Data brief: minimum optical phonon frequency, elastic constant C33 and formation energy of crystals of space group I4/mmm that contain nitrogen

Below are 13 crystals of space group I4/mmm that contain nitrogen with their minimum optical phonon frequency, elastic constant C33 and formation energy. All values were calculated with PET-OMAD-S using UPET 0.3.1.

| crystal | min. optical phonon at Γ (cm⁻¹) | C33 (GPa) | formation energy (eV/atom) |
|---|---|---|---|
| Zr2TiN3 | 168 | 474.82 | -1.917 |
| Sc4InN5 | 110 | 346.44 | -1.622 |
| Nb4CN2 | 132 | 388.24 | -1.017 |
| ZrTa2Nb2N5 | 70 | 571.36 | -1.311 |
| HfTa2Nb2N5 | 71 | 577.58 | -1.318 |
| Ti3Nb2N5 | 107 | 543.99 | -1.651 |
| YSc2GaN4 | -145 | 387.97 | -1.450 |
| Hf3CN2 | 126 | 541.12 | -1.686 |
| Y2Sc2BN5 | -468 | 405.57 | -1.298 |
| KCu2BN2 | -107 | 200.65 | 0.001 |
| YAlIn2N4 | -289 | 370.26 | -0.607 |
| TiTa2Nb2N5 | 81 | 590.90 | -1.327 |
| Zr2HfN3 | 137 | 542.05 | -1.966 |

The minimum optical phonon frequency and the formation energy broadly run in opposite directions: crystals with a higher minimum optical phonon frequency generally have a lower formation energy. Compare Nb4CN2 with YSc2GaN4: the minimum optical phonon frequency is 132 cm⁻¹ against -145 cm⁻¹, so higher for Nb4CN2, while the formation energy of Nb4CN2 is higher, -1.017 eV/atom against -1.450 eV/atom. Similarly, KCu2BN2 has a higher minimum optical phonon frequency than Y2Sc2BN5, at -107 cm⁻¹ compared with -468 cm⁻¹, while its formation energy is higher, at 0.001 eV/atom compared with -1.298 eV/atom. The mean minimum optical phonon frequency is -301 cm⁻¹ over the 3 crystals that contain yttrium and 90 cm⁻¹ over the remainder. Negative entries in the phonon table denote imaginary frequencies, which indicate that the structure is not stable in this form.